## Volume per atom, Debye temperature and elastic constant C11 computed for crystals that contain cadmium

The table lists volume per atom, Debye temperature and elastic constant C11 for 7 crystals that contain cadmium, calculated with PBEsol in VASP.

```
crystal            volume per atom (Å³)  elastic Debye temperature (K)  C11 (GPa)
Cd3HgSe4 (P-43m)                   28.4                         171.03         64
Cd3Te2S (P3m1)                     30.9                         172.73         69
CdSn2Te2Se (P3m1)                  28.1                         193.60         82
CsCd4P3 (P4/mmm)                   25.2                         202.98         85
MgBeCdS3 (P3m1)                    20.3                         299.57         89
Al2CdSe4 (I-4)                     25.3                         237.97         54
ZnCd2Se3 (P3m1)                    26.2                         203.48         82
```

The volume per atom is largest for Cd3Te2S (30.9 Å³) and smallest for MgBeCdS3 (20.3 Å³). As the Debye temperature rises, the volume per atom mostly falls. Cd3Te2S is an exception: its Debye temperature is higher than that of Cd3HgSe4 (172.73 K against 171.03 K), yet its volume per atom is larger (30.9 Å³ against 28.4 Å³).